Computed ionisation energy and electron affinity for films that contain boron

The data set covers 12 films that contain boron. For each of them it gives the ionisation energy and electron affinity, calculated with r2SCAN using VASP 6.6.1. The geometries come from an earlier relaxation with PBEsol.

```json
[
  {"crystal": "Al5Ga3B2N10(11-20)", "crystal structure": "–", "film": "8 Å, B at the surface", "ionisation energy (eV)": 5.500, "electron affinity (eV)": 2.826},
  {"crystal": "Al3In2B5N10(11-20)", "crystal structure": "–", "film": "7 Å, In at the surface", "ionisation energy (eV)": 4.115, "electron affinity (eV)": 3.185},
  {"crystal": "AlBAsN(11-20)", "crystal structure": "R3m", "film": "9.8 Å", "ionisation energy (eV)": 4.840, "electron affinity (eV)": 3.825},
  {"crystal": "InBSbP(11-20)", "crystal structure": "P3m1", "film": "7.8 Å", "ionisation energy (eV)": 4.883, "electron affinity (eV)": 3.901},
  {"crystal": "In2BAsP2(100)", "crystal structure": "I-4m2", "film": "3.8 Å", "ionisation energy (eV)": 4.467, "electron affinity (eV)": 3.995},
  {"crystal": "B2SbAs(11-20)", "crystal structure": "R3m", "film": "3.5 Å", "ionisation energy (eV)": 5.332, "electron affinity (eV)": 4.040},
  {"crystal": "AlB2PN2(100)", "crystal structure": "Imm2", "film": "6.7 Å", "ionisation energy (eV)": 4.135, "electron affinity (eV)": 4.054},
  {"crystal": "InBP2(11-20)", "crystal structure": "R3m", "film": "7.3 Å", "ionisation energy (eV)": 5.156, "electron affinity (eV)": 4.401},
  {"crystal": "AlBN2(010)", "crystal structure": "Pmn2_1", "film": "15.1 Å", "ionisation energy (eV)": 4.800, "electron affinity (eV)": 4.661},
  {"crystal": "B2PN(11-20)", "crystal structure": "R3m", "film": "10.1 Å", "ionisation energy (eV)": 4.792, "electron affinity (eV)": 4.755},
  {"crystal": "InBAsP(11-20)", "crystal structure": "P3m1", "film": "5.6 Å", "ionisation energy (eV)": 5.102, "electron affinity (eV)": 4.928},
  {"crystal": "ScBSe3(100)", "crystal structure": "I-4m2", "film": "7.2 Å", "ionisation energy (eV)": 5.817, "electron affinity (eV)": 5.691}
]
```

At the top end of the ionisation energy range stands ScBSe3(100) with 5.817 eV. The bottom end is Al3In2B5N10(11-20) with 4.115 eV. No clear connection between ionisation energy and electron affinity can be seen in these data.